**Maximum zone-centre phonon frequency without LO shift, electronic permittivity and Poisson's ratio of crystals of three elements**

Using PBE+D3(BJ) in Quantum ESPRESSO, we computed the maximum zone-centre phonon frequency without LO shift, electronic permittivity and Poisson's ratio of 17 crystals of three elements. The table summarizes what came out.

| crystal | structure | max. phonon at Γ, no LO shift (cm⁻¹) | electronic relative permittivity | Poisson's ratio |
|---|---|---|---|---|
| Cs2HgSe | Heusler | 77.68 | 6.324 | 0.2737 |
| Pb2I3Br | P3m1 | 130.02 | 5.834 | 0.2984 |
| Sn2I3Br | P3m1 | 154.05 | 6.529 | 0.2912 |
| SnPbBr6 | R3 | 195.84 | 4.617 | 0.2993 |
| CdSnBr6 | R3 | 206.57 | 4.368 | 0.2757 |
| BiTeF | P6_3mc | 212.12 | 9.718 | 0.3760 |
| SnPbCl6 | R3 | 286.37 | 3.590 | 0.3191 |
| MgCdCl4 | P2/m | 299.52 | 3.186 | 0.2825 |
| GaSBr | Pmmn | 335.84 | 6.426 | 0.2004 |
| BiIO | P4/nmm | 428.79 | 8.004 | 0.2436 |
| BiBrO | P4/nmm | 453.60 | 6.739 | 0.2340 |
| BiClO | P4/nmm | 466.03 | 6.147 | 0.2775 |
| Na2MgF4 | I4/mmm | 580.10 | 1.883 | 0.2617 |
| AlIO | Pmmn | 704.51 | 4.641 | 0.2303 |
| AlOF | Pmmn | 819.76 | 2.472 | 0.1854 |
| GeSiC2 | P-6m2 | 922.53 | 9.126 | 0.2426 |
| MgB2F8 | P-3m1 | 1210.43 | 1.799 | 0.1976 |

Of the crystals listed, BiTeF has the highest Poisson's ratio (0.3760) and AlOF has the lowest Poisson's ratio (0.1854). The table shows an inverse tendency between Poisson's ratio and maximum zone-centre phonon frequency without LO shift. A higher Poisson's ratio mostly comes with a lower maximum zone-centre phonon frequency without LO shift. A counterexample: SnPbCl6 (Poisson's ratio 0.3191, maximum zone-centre phonon frequency without LO shift 286.37 cm⁻¹) and Cs2HgSe (Poisson's ratio 0.2737, maximum zone-centre phonon frequency without LO shift 77.68 cm⁻¹). The Poisson's ratio of SnPbCl6 is higher, yet its maximum zone-centre phonon frequency without LO shift is higher. BiIO and GeSiC2 are close in Poisson's ratio, at 0.2436 and 0.2426, while their maximum zone-centre phonon frequency without LO shift differs noticeably: 428.79 cm⁻¹ for BiIO, 922.53 cm⁻¹ for GeSiC2.